## Table of minimum direct gaps for crystals of space group C2/m

This table holds minimum direct gaps for 8 crystals of space group C2/m. The values come from PBE calculations run in Quantum ESPRESSO 7.5. Unlike the other columns, the mean atomic mass comes from the formula and was not calculated.

```
crystal,mean atomic mass (u),minimum direct gap (eV)
ScBN2,20.9,0.190
Sr4ScNbS8,53.2,0.277
ZnGa4CdO8,41.8,0.808
Zr3SiO8,35.8,2.476
Li2Al3AuO6,32.3,2.594
GeO2,34.9,1.599
ZrTiZn2O6,36.6,2.531
Ga2AsP,61.3,0.683
```

The largest minimum direct gap in the table belongs to Li2Al3AuO6, at 2.594 eV. At the other end is ScBN2, with 0.190 eV. Knowing the mean atomic mass of a crystal in this table tells little about its minimum direct gap. The 5 crystals that contain oxygen have a mean minimum direct gap of 2.002 eV. The others average 0.383 eV.